Summary of formation energy, density and volume per atom for crystals that contain mercury

The following table summarises formation energy, density and volume per atom for 18 crystals that contain mercury. The values were computed in VASP 6.6.1 at the PBE level. Unlike the other values, the mean atomic mass was not calculated but taken from the formula.

```
crystal             structure  formation energy (eV/atom)  density (g/cm³)  mean atomic mass (u)  volume per atom (Å³)
MgCd2HgTe4               Amm2                     -0.4838              5.5                120.01                 35.94
SrHgTe2                  R-3m                     -0.7368              6.6                135.85                 34.02
Hg2TeSe                  P3m1                     -0.1636              7.4                151.94                 33.88
Hg6TeSe5                 P3m1                     -0.1832              7.5                143.83                 31.86
CsHgCl3      cubic perovskite                     -1.1883              4.6                 87.97                 31.53
Hg5TeSe2S2              I-4m2                     -0.1487              7.4                135.26                 30.39
SrCa3Hg2Sn2             P-4m2                     -0.6596              5.9                105.81                 29.67
Zn5Hg3Se8                P3m1                     -0.4868              6.2                 97.53                 26.17
Lu6AuHg                  Pm-3                     -0.1702             11.8                180.92                 25.52
ZnHg4S5                 I-4m2                     -0.2453              6.7                102.80                 25.51
HgP2                   P2_1/c                      0.0371              6.1                 87.51                 24.00
Zn3HgSe2S2               Pmm2                     -0.5863              5.5                 77.35                 23.39
HgPSe2                   R-3m                      0.1041              7.2                 97.38                 22.35
Mg3Zn2Hg3S8              C2/m                     -0.6617              5.1                 66.37                 21.48
Mg3Hg                P6_3/mmc                     -0.1555              5.3                 68.38                 21.28
Ag2HgO2                I4/mmm                     -0.0576              9.0                 89.67                 16.60
HgPd5                    P3m1                      0.0354             12.4                122.12                 16.31
CdCo2Hg               Heusler                      0.4975             11.5                107.72                 15.62
```

Values of the density range from 4.6 g/cm³ for CsHgCl3 to 12.4 g/cm³ for HgPd5. The mean atomic mass and the density tend to rise together, with a higher mean atomic mass usually accompanied by a higher density. An exception is seen for MgCd2HgTe4 and Ag2HgO2: MgCd2HgTe4 has the higher mean atomic mass of the two (120.01 u against 89.67 u), yet its density is lower (5.5 g/cm³ against 9.0 g/cm³). MgCd2HgTe4 is less dense than Ag2HgO2 although its atoms are heavier. This is because they take up more room, 35.94 Å³ per atom against 16.60 Å³, and density is mean atomic mass divided by volume per atom. Averaged over the 3 crystals that contain magnesium, the density is 5.3 g/cm³. For the remaining crystals the average is 7.7 g/cm³. With PBE, volumes are usually found slightly larger than measured, so the densities are slightly too low.